Below you find the minimum direct gaps for 14 crystals of two elements. The numbers are calculated values. We used LDA in CP2K. The crystal structures were relaxed beforehand with a different method, PBE. Mean atomic mass comes straight from the chemical formula, not from the calculations.

```
crystal           mean atomic mass (u)  minimum direct gap (eV)
BN (zinc blende)                 12.41                     8.66
CO2 (P4_12_12)                   14.67                     6.56
Si3N4 (I-43d)                    20.04                     4.06
Si3N4 (P31c)                     20.04                     4.63
SiC (wurtzite)                   20.05                     3.90
AlP (wurtzite)                   28.98                     2.21
ZrO2 (Pca2_1)                    41.07                     3.80
ZrO2 (fluorite)                  41.07                     3.64
Y2O3 (R-3c)                      45.16                     4.44
Na3Sb (P6_3/mmc)                 47.68                     0.30
In2O3 (R-3c)                     55.53                     0.85
Sn3N4 (Fd-3m)                    58.88                     0.30
AgCl (rock salt)                 71.66                     2.59
P2Te3 (Pnma)                     88.95                     0.43
```

The minimum direct gap and the mean atomic mass mostly move in opposite directions here. Where the minimum direct gap is larger, the mean atomic mass is usually lower. Take Y2O3 and AlP. The minimum direct gap of Y2O3 is larger, 4.44 eV against 2.21 eV. But its mean atomic mass is higher, 45.16 u against 28.98 u.